# Crystals of space group Cm with their computed minimum optical phonon frequency, longitudinal speed of sound and estimated Vickers hardness

For 15 crystals of space group Cm, the table gives the minimum optical phonon frequency, longitudinal speed of sound and estimated Vickers hardness. These are calculated values, obtained with PET-OMat-S in UPET.

| crystal | min. optical phonon at Γ (cm⁻¹) | longitudinal speed of sound (km/s) | estimated Vickers hardness (GPa) |
|---|---|---|---|
| GaInAsN | 49.1 | 4.725 | 5.7 |
| AlIn2SbAs2 | 47.4 | 4.091 | 3.9 |
| AlGa4InSb6 | 36.7 | 3.860 | 3.9 |
| Si7Sn5 | 27.6 | 4.913 | 5.0 |
| Al4GaAs5 | 74.4 | 5.514 | 6.0 |
| Al2GaIn2P5 | 62.8 | 5.815 | 6.1 |
| Al3GaIn2P6 | 53.0 | 6.007 | 6.0 |
| Si2Ge7Sn3 | 26.6 | 4.465 | 5.1 |
| AlGa2InSb4 | 35.0 | 3.858 | 3.6 |
| AlIn4BAs5P | 42.3 | 4.461 | 4.6 |
| Si7Ge4Sn3 | 45.4 | 5.343 | 6.3 |
| Si9C | 126.9 | 8.705 | 9.9 |
| Ga4SbAs2P | 51.6 | 4.649 | 5.6 |
| AlIn5Sb6 | 24.5 | 3.517 | 2.7 |
| Al2GaP2N | 125.2 | 7.350 | 8.8 |

As a rough rule in this set, the higher the estimated Vickers hardness, the higher the longitudinal speed of sound, with some pairs breaking the pattern. Compare Si7Ge4Sn3 with Al3GaIn2P6. The estimated Vickers hardness is 6.3 GPa for Si7Ge4Sn3 and 6.0 GPa for Al3GaIn2P6, so Si7Ge4Sn3 has the higher estimated Vickers hardness. Even so, its longitudinal speed of sound is lower: 5.343 km/s against 6.007 km/s. For the 5 entries that contain antimony, the longitudinal speed of sound averages 3.995 km/s. For all other entries the average is 5.730 km/s. A word of caution: whether all of these crystals can be made is not something these calculations show. Some of them have never left the paper.